## Maximum shift of a host atom, density of states near the Fermi level, outward shift of the neighbours and defect formation energy of zirconium vacancies from calculation

Calculated maximum shift of a host atom, density of states near the Fermi level, outward shift of the neighbours and defect formation energy of 11 zirconium vacancies are collected in the table. All values were obtained with PBEsol in VASP.

| crystal | crystal structure | defect | max. shift of a host atom (Å) | DOS within 0.4 eV of the Fermi level (states/eV per atom) | mean outward shift of neighbours (Å) | defect formation energy (eV) |
|---|---|---|---|---|---|---|
| ZrHf | WC type | Zr vacancy, +3% biaxial strain in the (0001) plane, cell of 35 atoms | 0.05 | 1.0 | -0.03 | 2.345 |
| ZrCuSiP | P4/nmm | Zr vacancy, cell of 31 atoms | 0.06 | 0.3 | -0.04 | 4.826 |
| Zr2Hf2C3N | R-3m | Zr vacancy, cell of 31 atoms | 0.08 | 0.3 | 0.08 | 9.096 |
| Zr3Ta3Al2C4 | P-3m1 | Zr vacancy (6-fold site), cell of 35 atoms | 0.09 | 0.3 | 0.06 | 6.360 |
| ZrAlWC | P-6m2 | Zr vacancy, cell of 31 atoms | 0.10 | 0.5 | -0.02 | 4.112 |
| Zr2HfCN2 | P-3m1 | Zr vacancy, cell of 23 atoms | 0.11 | 0.2 | 0.09 | 5.254 |
| ZrAl3 | I4/mmm | Zr vacancy, cell of 31 atoms | 0.13 | 0.3 | -0.05 | 2.938 |
| Zr3HfNbN5 | Cm | Zr vacancy (site 3 of 3), cell of 29 atoms | 0.13 | 0.3 | 0.07 | 3.061 |
| Zr4TiC5 | C2/m | Zr vacancy (site 1 of 2), cell of 29 atoms | 0.17 | 0.3 | 0.10 | 9.481 |
| Zr2Ir | I4/mcm | Zr vacancy, cell of 23 atoms | 0.33 | 1.1 | -0.01 | 3.014 |
| ZrHfSe4 | R-3m | Zr vacancy, cell of 23 atoms | 1.43 | 0.2 | 0.02 | 2.643 |

Crystals with a higher defect formation energy tend to have a larger outward shift of the neighbours as well. Compared with the Zr vacancy in ZrHfSe4, the Zr vacancy in ZrCuSiP has a higher defect formation energy (4.826 eV against 2.643 eV) but a smaller outward shift of the neighbours (-0.04 Å against 0.02 Å), contrary to the trend. The Zr vacancy in Zr3HfNbN5 and the Zr vacancy in Zr2Ir have nearly the same defect formation energy (3.061 eV and 3.014 eV) but clearly different values of the outward shift of the neighbours (0.07 Å and -0.01 Å). The outward shift of the neighbours is largest for the Zr vacancy in Zr4TiC5 (0.10 Å) and smallest for the Zr vacancy in ZrAl3 (-0.05 Å). Separating the 3 crystals that contain nitrogen from the rest gives a mean outward shift of the neighbours of 0.08 Å for this group and 0.00 Å for the remainder. Energies are given for neutral defects, with the pure elements as the source and sink of exchanged atoms.